We calculate the outward shift of the neighbours, defect formation energy and maximum shift of a host atom of 8 palladium vacancies with PET-OMat-S, using UPET 0.3.1, and collect the results in the table below.

```
crystal     crystal structure                        defect  mean outward shift of neighbours (Å)  defect formation energy (eV)  max. shift of a host atom (Å)
Fe3Pd              Cu3Au type  Pd vacancy, cell of 31 atoms                                 −0.08                           2.0                            0.1
PdPt3Si4                   Pm  Pd vacancy, cell of 31 atoms                                 −0.10                           1.7                            0.2
ScPd3              Cu3Au type  Pd vacancy, cell of 31 atoms                                 −0.03                           1.7                            0.0
Cu2AgPd                P4/mmm  Pd vacancy, cell of 31 atoms                                 −0.04                           1.6                            0.1
Fe4CoNi2Pd               Amm2  Pd vacancy, cell of 31 atoms                                 −0.09                           1.6                            0.2
LiGaPd2               Heusler  Pd vacancy, cell of 31 atoms                                 −0.10                           1.4                            0.2
Pd                        fcc  Pd vacancy, cell of 26 atoms                                 −0.04                           1.1                            0.0
PdSi                     Pnma  Pd vacancy, cell of 31 atoms                                 −0.09                           1.0                            0.2
```

In most cases, a larger outward shift of the neighbours goes together with a smaller maximum shift of a host atom. The defects are neutral, and their energies refer to atoms exchanged with the pure elements.